### The outward shift of the neighbours and maximum gap near the Fermi level of point defects in crystals that contain silicon

The following table presents calculated values of the outward shift of the neighbours and maximum gap near the Fermi level for 11 point defects in crystals that contain silicon. The calculations were performed in GPAW 26.7.0 with PBEsol.

```
crystal    crystal structure                                                                         defect  mean outward shift of neighbours (Å)  max. gap near the Fermi level (eV)
MgSiN2                 I-42d                                                    N vacancy, cell of 31 atoms                                   0.0                                1.90
Si3Ge3N8                P31c                            N vacancy (next to 1 Ge and 2 Si), cell of 27 atoms                                  −0.1                                1.41
SiGeSnO6                  P1                                      O vacancy (site 1 of 6), cell of 26 atoms                                  −0.2                                2.87
SiGe2                   P3m1                              Ge-on-Si antisite (site 2 of 4), cell of 36 atoms                                   0.0                                0.37
SiGe4                   Imma                              Si-on-Ge antisite (site 4 of 4), cell of 30 atoms                                   0.0                                0.25
Zr2SiGeO8                I-4                                     Zr vacancy (site 2 of 2), cell of 23 atoms                                   0.2                                3.19
SiGeO4               P-42_1m                            O vacancy (next to 2 Ge and 1 Si), cell of 23 atoms                                  −0.2                                2.77
Si2Ge                  P-3m1    Si-on-Ge antisite, +1% biaxial strain in the (0001) plane, cell of 24 atoms                                   0.0                                0.45
SiC                   P6_3mc                               C-on-Si antisite (site 2 of 2), cell of 32 atoms                                  −0.2                                1.37
SiGe5N8                  I-4                              Si-on-Ge antisite (site 1 of 2), cell of 28 atoms                                  −0.1                                2.14
SiC3                     R3m  C-on-Si antisite, −0.75% biaxial strain in the (0001) plane, cell of 28 atoms                                  −0.2                                1.47
```

For the crystals considered here, the maximum gap near the Fermi level and the outward shift of the neighbours vary largely independently of each other. A mean maximum gap near the Fermi level of 2.94 eV is found for the 3 crystals that contain oxygen, compared with 1.17 eV for the rest of the table.